**Calculated change in volume per atom and substitution energy of oxygen-doped crystals that contain nitrogen**

Unnamed-code calculations at the r2SCAN+rVV10 level were carried out for 12 oxygen-doped crystals that contain nitrogen, and the resulting change in volume per atom and substitution energy are tabulated below.

```
crystal     crystal structure                     defect  change in volume (%)  substitution energy (eV)
Hf5N4                    R-3m  O-doped, cell of 36 atoms                 0.116                     -0.91
Sc3InN4                P4/mmm  O-doped, cell of 32 atoms                -0.224                     -2.70
Sc2InN3                 P-3m1  O-doped, cell of 24 atoms                -0.246                     -2.34
BN                        R3m  O-doped, cell of 64 atoms                -1.323                      1.68
Sc3Ga2InN6                 Cm  O-doped, cell of 24 atoms                 0.028                     -2.17
ZrHf2Ta3N6               P3m1  O-doped, cell of 48 atoms                 0.154                     -0.82
CdSiN2                 Pna2_1  O-doped, cell of 32 atoms                 0.993                     -1.23
Hf3ZnN                   Cmcm  O-doped, cell of 30 atoms                -0.147                     -1.32
W2N3                 P6_3/mmc  O-doped, cell of 40 atoms                -0.082                     -3.15
Al4GaInN6                  Cm  O-doped, cell of 48 atoms                 0.772                     -0.47
AlGa5P3N3                P3m1  O-doped, cell of 36 atoms                 2.146                     -1.59
HfTi2N3                  P2/m  O-doped, cell of 24 atoms                 0.191                     -1.40
```

The change in volume per atom ranges from -1.323 % for O-doped BN to 2.146 % for O-doped AlGa5P3N3. For these crystals, the substitution energy cannot be judged from the change in volume per atom, as no clear trend is seen. Averaged over the 3 crystals that contain gallium, the change in volume per atom is 0.982 %. For the other crystals the average is -0.063 %.

The energies listed are for neutral defects, the atoms being exchanged with the pure elements.